### Crystals with the antifluorite structure: density and mean nearest-neighbour distance

We calculated the density and mean nearest-neighbour distance of 6 crystals with the antifluorite structure. The method was PET-OMat-S+D3(BJ), and the program was UPET 0.3.1. Unlike the other columns, the mean atomic mass is not computed. It is fixed by the composition.

```
crystal  density (g/cm³)  mean atomic mass (u)  mean nearest-neighbour distance (Å)
Rb2Se                3.3                 83.30                               3.4599
K2Se                 2.4                 52.39                               3.2987
K2S                  1.9                 36.75                               3.1783
Ag2S                 7.1                 82.60                               2.6556
Na2O                 2.5                 20.66                               2.3766
Li2O                 2.1                  9.96                               1.9584
```

Crystals with a higher mean atomic mass tend to have a larger mean nearest-neighbour distance. The trend is not strict. An example against the trend is Ag2S. Its mean atomic mass of 82.60 u exceeds the 52.39 u of K2Se. Its mean nearest-neighbour distance of 2.6556 Å is nonetheless smaller than that of K2Se, which is 3.2987 Å. Of all crystals listed, Rb2Se has the largest mean nearest-neighbour distance (3.4599 Å). Li2O has the smallest mean nearest-neighbour distance (1.9584 Å). Rb2Se and Ag2S have nearly the same mean atomic mass, at 83.30 u and 82.60 u. Their mean nearest-neighbour distances differ clearly, at 3.4599 Å and 2.6556 Å.